This screening covered 13 crystals of space group Pmm2 that contain arsenic. Their volume per atom and density of states near the Fermi level were computed with PBE in VASP 6.6.1 and are collected in the table.

```
crystal       volume per atom (Å³)  DOS within 0.2 eV of the Fermi level (states/eV per atom)
TaWMo2As4                    16.72                                                       0.53
InBSbAs                      23.68                                                       0.49
KYPt2As2                     22.46                                                       0.48
Ca2Ag2SbAs                   25.27                                                       0.31
AlSbAsP                      26.87                                                       0.26
La2Ga2SbAsP2                 30.98                                                       0.24
InSbAsP                      24.63                                                       0.19
In2B2AsN3                    14.01                                                       0.18
AlGaAsN                      16.59                                                       0.16
Lu2Ga2SbAsP2                 28.05                                                       0.16
Ga2B2AsN3                    12.49                                                       0.15
Al2In2SbAs2N                 23.56                                                       0.08
AlBSbAs                      21.23                                                       0.06
```

Of all the crystals in the table, La2Ga2SbAsP2 has the largest volume per atom (30.98 Å³) and Ga2B2AsN3 has the smallest volume per atom (12.49 Å³). Knowing the volume per atom of a crystal in this set tells us little about its density of states near the Fermi level. For the other crystals the mean volume per atom is 16.45 Å³, whereas the 8 crystals that contain antimony average 25.53 Å³. Compare InBSbAs (volume per atom 23.68 Å³, density of states near the Fermi level 0.49 states/eV per atom) with Al2In2SbAs2N (volume per atom 23.56 Å³, density of states near the Fermi level 0.08 states/eV per atom). The volume per atom nearly agrees, while the density of states near the Fermi level does not.